### Data on substitution energy and density of states near the Fermi level for point defects in crystals that contain niobium

Calculations with r2SCAN in GPAW 26.7.0 gave the substitution energy and density of states near the Fermi level shown here for 14 point defects in crystals that contain niobium.

| crystal | crystal structure | defect | substitution energy (eV) | DOS within 0.4 eV of the Fermi level (states/eV per atom) |
|---|---|---|---|---|
| TaNbVN3 | R3 | Bi-doped, cell of 24 atoms | 7.5 | 0.2 |
| NbSi3C4 | P3m1 | V-doped, cell of 32 atoms | -0.5 | 0.2 |
| Zr3NbC4 | R-3m | S-doped, cell of 32 atoms | -0.8 | 0.2 |
| Nb3B2 | P4/mbm | C-doped, cell of 30 atoms | 0.9 | 0.3 |
| NbW2Mo2C5 | P3m1 | Mn-doped, cell of 40 atoms | 1.4 | 0.3 |
| HfNbC2 | R-3m | Mo-doped, cell of 28 atoms | 1.5 | 0.3 |
| Nb2AlC | P6_3/mmc | Ga-doped, cell of 32 atoms | 0.0 | 0.3 |
| NbSnS2 | P6_3/mmc | In-doped, cell of 32 atoms | -0.2 | 0.4 |
| Ti2NbAl9 | C2/m | Hg-doped, cell of 24 atoms | 1.5 | 0.4 |
| Nb2VCN2 | P-6m2 | Bi-doped, cell of 24 atoms | 7.3 | 0.5 |
| Nb2SnC | P6_3/mmc | P-doped, cell of 32 atoms | 0.6 | 0.5 |
| Nb3Sn | Pm-3n | Bi-doped, cell of 32 atoms | 0.7 | 1.1 |
| Nb3Al | Pm-3n | Sn-doped, cell of 32 atoms | 0.0 | 1.2 |
| Nb | bcc | Al-doped, cell of 32 atoms | -0.9 | 1.3 |

The data give no consistent trend of substitution energy with density of states near the Fermi level. The defects are neutral. Their energies refer to atoms exchanged with the pure elements.